Crystals that contain cobalt: calculated densities of states near the Fermi level

This memo covers 6 crystals that contain cobalt. Their densities of states near the Fermi level come from PW91 calculations run in Elk and are given in the table that follows. Before these calculations, all structures had been relaxed with PBE. Do not count the mean atomic mass among the computed results. It is fixed by the formula.

| crystal | structure | DOS within 0.2 eV of the Fermi level (states/eV per atom) | mean atomic mass (u) |
|---|---|---|---|
| CoIr2Si6 | I4/mmm | 0.36 | 68 |
| AlCo | CsCl type | 0.44 | 43 |
| CoMo | CsCl type | 1.48 | 77 |
| CoPd | CsCl type | 1.63 | 83 |
| CoNi2Si6 | I4/mmm | 0.16 | 38 |
| CoPt2Si6 | I4/mmm | 0.17 | 69 |

In most rows, a higher density of states near the Fermi level is paired with a higher mean atomic mass. Treat this as a tendency, not a rule. When AlCo and CoPt2Si6 are compared, the tendency is reversed: AlCo has the higher density of states near the Fermi level, 0.44 states/eV per atom against 0.17 states/eV per atom, yet its mean atomic mass is lower, 43 u against 69 u. The mean density of states near the Fermi level is 0.23 states/eV per atom among the 3 crystals that contain silicon and 1.18 states/eV per atom among those that do not.